Calculated volumes per atom of crystals that contain nitrogen

Using PET-OMat-S in UPET, we calculated the volumes per atom of 11 crystals that contain nitrogen, and the results are collected in the table below. The mean atomic mass is given by the formula of each crystal, not by the calculations.

| crystal | structure | volume per atom (Å³) | mean atomic mass (u) |
|---|---|---|---|
| VN | NiAs type | 8.73 | 32 |
| CrFeN2 | P3m1 | 10.06 | 34 |
| Y2Al4GaInN8 | C2/m | 10.76 | 36 |
| Ti2RuC2N | P-3m1 | 9.91 | 39 |
| Ti3Nb2N5 | R-3m | 10.17 | 40 |
| ZrVCN | P4/mmm | 11.02 | 42 |
| Al6As5N | P3m1 | 21.25 | 46 |
| SiGeSn2N4 | Cm | 13.65 | 49 |
| ZrMo2CN2 | Imm2 | 11.10 | 54 |
| Hf2Nb3CN4 | Cm | 11.50 | 70 |
| Ta5NbC2N4 | Cm | 11.76 | 90 |

Of all the crystals here, Al6As5N has the largest volume per atom, at 21.25 Å³, and VN the smallest volume per atom, at 8.73 Å³. Where the mean atomic mass is higher, the volume per atom is usually larger as well. The trend is not without exceptions. The mean atomic mass of Hf2Nb3CN4 is higher than that of Al6As5N, 70 u compared with 46 u, but the volume per atom of Hf2Nb3CN4 is smaller: 11.50 Å³ against 21.25 Å³.